# Mean nearest-neighbour distance and electron affinity, computed for sheets that contain lead

Listed here are 13 sheets that contain lead with their mean nearest-neighbour distance and electron affinity. The values come from calculations with rev-vdW-DF2, run in VASP.

```
crystal                       form  mean nearest-neighbour distance (Å)  electron affinity (eV)
GePbO2                    2 layers                                2.003                    2.73
CdPb3O4               single layer                                2.303                    2.83
SnPb2O3                   2 layers                                2.256                    2.83
PbSeO3                    2 layers                                1.860                    2.89
AgPb4ClO4                 2 layers                                2.306                    3.20
PbSe                      3 layers                                2.836                    3.67
SnPbO2                    4 layers                                2.273                    4.03
PbI2                      3 layers                                3.245                    4.06
PbBr2      turned 180°, Br over Pb                                3.057                    4.46
PbCl2         parallel, Cl over Cl                                2.919                    4.54
PbBi2Te4              single layer                                3.143                    4.57
HgPbTe2               single layer                                2.910                    4.93
NiPbI4                single layer                                2.863                    5.32
```

A larger mean nearest-neighbour distance goes, on the whole, with a larger electron affinity. PbI2 runs against this tendency: its mean nearest-neighbour distance of 3.245 Å is larger than that of NiPbI4 (2.863 Å), yet its electron affinity, 4.06 eV, is smaller than the 5.32 eV of NiPbI4. Similar mean nearest-neighbour distance does not imply similar electron affinity: PbSe (2.836 Å, 3.67 eV) and NiPbI4 (2.863 Å, 5.32 eV) show this. The electron affinity ranges from 2.73 eV for GePbO2 to 5.32 eV for NiPbI4. A mean electron affinity of 3.08 eV holds for the 6 crystals that contain oxygen. For the remaining crystals it is 4.51 eV.